Crystals of space group P3m1: band gap and effective hole mass

For 6 crystals of space group P3m1, this entry gives band gap and effective hole mass as obtained from LDA calculations in Elk. Relaxed structures served as input, obtained beforehand with PBE+D3(BJ). The mean atomic mass is not a calculated result. It follows from the chemical formula.

| crystal | band gap (eV) | hole mass (mₑ) | mean atomic mass (u) |
|---|---|---|---|
| WMoTeS3 | 0.43 | 0.858 | 84 |
| HfAsI | 1.11 | 0.907 | 127 |
| ZrPI | 1.32 | 0.906 | 83 |
| HfPI | 1.39 | 0.855 | 112 |
| Cd2BrCl3 | 2.57 | 1.024 | 69 |
| Mg2BrCl3 | 4.24 | 0.837 | 39 |

The mean atomic mass and the band gap mostly move in opposite directions in this table. Compared with WMoTeS3, HfAsI has a higher mean atomic mass, 127 u against 84 u. Even so, its band gap of 1.11 eV is larger than that of WMoTeS3, 0.43 eV. The 3 crystals that contain iodine have a mean band gap of 1.27 eV. The others average 2.41 eV. Between WMoTeS3, at 0.43 eV, and Mg2BrCl3, at 4.24 eV, lie all other band gaps of the table.